Using MACE with MACE-MPA-0, we computed the shear modulus, transverse speed of sound and longitudinal speed of sound of 9 crystals that contain titanium, and the table reports the results.

| crystal | shear modulus (GPa) | transverse speed of sound (km/s) | longitudinal speed of sound (km/s) |
|---|---|---|---|
| TiOsSb (P31m) | 38 | 1.9 | 4.2 |
| TiCdSeO2 (P4/mmm) | 49 | 3.0 | 5.4 |
| Hf4TiSi2SnO16 (P-4m2) | 64 | 3.1 | 6.5 |
| ZrHfTiS6 (P3m1) | 53 | 3.2 | 5.6 |
| Hf2TiCrN4 (P2/m) | 102 | 3.2 | 5.9 |
| TiMn3O6 (R3) | 53 | 3.4 | 7.1 |
| ZrHfTiN3 (P-3m1) | 136 | 3.9 | 7.1 |
| ZrTiV2N4 (P2/m) | 110 | 4.2 | 7.8 |
| Ti2CrMo3N6 (P-31m) | 173 | 4.8 | 9.0 |

The values of the longitudinal speed of sound span a range between TiOsSb, at 4.2 km/s, and Ti2CrMo3N6, at 9.0 km/s. As a rule, though not without exceptions, the crystals with the higher transverse speeds of sound also show the higher longitudinal speeds of sound.

Compared with Hf4TiSi2SnO16, ZrHfTiS6 has a higher transverse speed of sound (3.2 km/s versus 3.1 km/s) but a longitudinal speed of sound that is lower (5.6 km/s versus 6.5 km/s), contrary to the general tendency. Taking only the 4 crystals that contain nitrogen, the mean longitudinal speed of sound comes to 7.5 km/s. Over all other entries it is 5.8 km/s.